## Films that contain bismuth compared by surface energy, ionisation energy and mean nearest-neighbour distance

The 9 films that contain bismuth in this table are compared by surface energy, ionisation energy and mean nearest-neighbour distance. The calculations used PBEsol and were run in the unnamed code.

\begin{tabular}{lrrrrr}
\hline
crystal & crystal structure & film & surface energy (J/m²) & ionisation energy (eV) & mean nearest-neighbour distance (Å) \\
\hline
CuBiS2(100) & Pnma & 15.4 Å & 0.416 & 4.495 & 2.36 \\
Bi2TeO2(101) & I4/mmm & 11.4 Å & 0.512 & 3.960 & 2.40 \\
Ba2Ag2BiP(11-20) & P-6m2 & 4.7 Å & 0.628 & 3.417 & 2.78 \\
Li9Bi2Sb(001) & Immm & 14.0 Å & 0.582 & 3.877 & 2.76 \\
Sr2ScBiO6(11-20) & R-3 & 5.8 Å & 1.027 & 5.554 & 2.08 \\
AlBiO3(11-20) & R-3 & 10.1 Å & 0.817 & 5.854 & 1.92 \\
LaBiO4(001) & C2/c & 4.1 Å & 0.621 & 5.954 & 2.15 \\
CuBiTeO(100) & P4/nmm & 8.0 Å & 0.397 & 3.796 & 2.33 \\
Ge2BiSbTe5(010) & Cm & 6.1 Å & 0.170 & 4.476 & 2.76 \\
\hline
\end{tabular}

In most of the table, where the mean nearest-neighbour distance is larger, the ionisation energy is lower. Compare Ge2BiSbTe5(010) (mean nearest-neighbour distance 2.76 Å, ionisation energy 4.476 eV) with CuBiTeO(100) (mean nearest-neighbour distance 2.33 Å, ionisation energy 3.796 eV). The mean nearest-neighbour distance is larger for Ge2BiSbTe5(010), but the ionisation energy is higher, contrary to the tendency. Among the 5 crystals that contain oxygen, the ionisation energy averages 5.024 eV, and among the others it averages 4.066 eV.